The electron affinity, ionisation energy and band gap of 8 films with (110) faces are listed below. They were computed with CP2K 2026.2, using PBE.

```
crystal       crystal structure             film  electron affinity (eV)  ionisation energy (eV)  band gap (eV)
ScN(110)              rock salt           12.8 Å                     3.1                    3.36            0.2
PbS(110)              rock salt            8.5 Å                     3.3                    4.60            1.4
Ge(110)                 diamond  6.1 Å, H-capped                     3.6                    4.66            1.1
HfSiO4(110)            I4_1/amd            7.0 Å                     3.7                    7.98            4.2
LiInTe2(110)              I-42d            4.6 Å                     3.9                    5.54            1.7
CdSe(110)           zinc blende            8.8 Å                     4.3                    5.70            1.4
NbCrO4(110)              I4_1md            4.7 Å                     5.1                    6.00            0.9
SiGeO4(110)              I4_1md            8.6 Å                     6.0                    8.56            2.5
```

As a tendency, the electron affinity is larger in crystals whose ionisation energy is higher. This does not hold for every pair. The tendency fails for HfSiO4(110) and CdSe(110). Of the two, HfSiO4(110) has the higher ionisation energy, with 7.98 eV against 5.70 eV. But the electron affinity of HfSiO4(110) is smaller: 3.7 eV against 4.3 eV. The mean electron affinity is 4.9 eV for the 3 crystals that contain oxygen. It is 3.6 eV for the remaining crystals.